### Point defects in crystals that contain aluminium and their maximum gap near the Fermi level, defect formation energy and maximum shift of a host atom

Here are 16 point defects in crystals that contain aluminium. The columns show maximum gap near the Fermi level, defect formation energy and maximum shift of a host atom. These are calculated values. The method is PBE+D3(BJ), and the program is VASP.

| crystal | crystal structure | defect | max. gap near the Fermi level (eV) | defect formation energy (eV) | max. shift of a host atom (Å) |
|---|---|---|---|---|---|
| Al4Te2SeS | P3m1 | Al vacancy (site 1 of 4), cell of 31 atoms | 0.67 | 1.4 | 0.956 |
| Al4TeSe2S | P3m1 | Te vacancy, cell of 31 atoms | 0.68 | 1.8 | 0.385 |
| AlSbSe3 | P3m1 | Al interstitial, cell of 36 atoms | 0.68 | 0.2 | 1.778 |
| Al4Se3S | P3m1 | S vacancy, cell of 31 atoms | 0.71 | 4.0 | 0.170 |
| Al2TeSe | R3m | Te-on-Se antisite, cell of 28 atoms | 0.79 | 0.6 | 0.136 |
| AlBPN | R3m | N vacancy, cell of 27 atoms | 0.84 | 5.0 | 0.077 |
| Al4SeS3 | P3m1 | S vacancy (site 2 of 3), cell of 31 atoms | 0.87 | 3.8 | 0.214 |
| AlB5P3N3 | Cm | N-on-P antisite (site 2 of 3), cell of 36 atoms | 0.92 | −0.8 | 0.355 |
| MgAl2SiO6 | P-3m1 | Mg vacancy, cell of 39 atoms | 0.94 | 9.3 | 0.117 |
| Al2GaB3N6 | Cm | Ga-on-B antisite (site 1 of 3), cell of 36 atoms | 1.27 | 2.9 | 0.285 |
| Al2SeS | R3m | S interstitial, cell of 29 atoms | 1.41 | −1.0 | 0.947 |
| AlPSe2S2 | P-4 | Al-on-P antisite, cell of 24 atoms | 1.70 | 0.4 | 0.194 |
| ZnAl2SiO6 | P-3m1 | Si-on-Zn antisite, cell of 40 atoms | 2.39 | 0.2 | 0.346 |
| AlCl3 | C2/m | Cl vacancy (site 1 of 2), −1.5% biaxial strain in the (001) plane, cell of 31 atoms | 2.45 | 1.8 | 0.269 |
| AlHO2 | Cmc2_1 | O vacancy (4-fold site), +0.8% biaxial strain in the (010) plane, cell of 31 atoms | 3.47 | 7.0 | 0.043 |
| Al2AsPO8 | P222 | O vacancy (next to 1 Al and 1 As), cell of 23 atoms | 3.61 | 0.2 | 1.551 |

Compare the defect formation energy with the maximum shift of a host atom. Crystals with a higher defect formation energy mostly have a smaller maximum shift of a host atom. This is a tendency, not a rule. An exception is the Al vacancy in Al4Te2SeS compared with the Si-on-Zn antisite in ZnAl2SiO6. Its defect formation energy is higher: 1.4 eV versus 0.2 eV. Its maximum shift of a host atom is larger: 0.956 Å versus 0.346 Å. The same kind of exception appears with the Ga-on-B antisite in Al2GaB3N6 and the Te-on-Se antisite in Al2TeSe. The Ga-on-B antisite in Al2GaB3N6 has the higher defect formation energy of the two. It has 2.9 eV, and the Te-on-Se antisite in Al2TeSe has 0.6 eV. The maximum shift of a host atom of the Ga-on-B antisite in Al2GaB3N6 is nonetheless larger. The Ga-on-B antisite in Al2GaB3N6 has 0.285 Å, and the Te-on-Se antisite in Al2TeSe has 0.136 Å.